**Results for crystals of space group Imm2: formation energy and maximum atomic spin moment**

For 16 crystals of space group Imm2, formation energy and maximum atomic spin moment were calculated with PBE in Quantum ESPRESSO. The table sums up what came out. The average atomic mass needs no calculation of this kind, since the formula fixes it.

```
crystal     formation energy (eV/atom)  max. spin moment of an atom (μB)  mean atomic mass (u)
MnGe3Se2S2                       -0.26                              4.21                  61.9
TiNbVN3                          -1.24                              0.60                  39.0
MgCo2O3                          -1.26                              2.38                  31.7
MnCrTe2                          -0.07                              3.89                  90.5
Co3Tc                             0.11                              1.14                  68.4
Ta4Al7Co                         -0.23                              0.60                  81.0
BaCaRu2O6                        -1.74                              1.07                  47.6
FeNiPt                           -0.18                              2.96                 103.2
YZrFe2Co2                        -0.19                              2.12                  68.3
MnZn2Te3                         -0.35                              4.16                  94.7
HfTiCrN3                         -1.29                              2.10                  53.4
CoNi2Cu4                          0.08                              1.71                  61.5
Co4S5F3                          -0.65                              1.42                  37.8
MnCrSe2                          -0.34                              3.88                  66.2
MnCrS2                           -0.50                              3.68                  42.8
MnFePt                           -0.09                              3.41                 102.0
```

In most cases a higher mean atomic mass goes along with a higher formation energy. The trend breaks for MnZn2Te3 and CoNi2Cu4. With 94.7 u against 61.5 u, the mean atomic mass of MnZn2Te3 is higher, while its formation energy of -0.35 eV/atom is lower than the 0.08 eV/atom of CoNi2Cu4.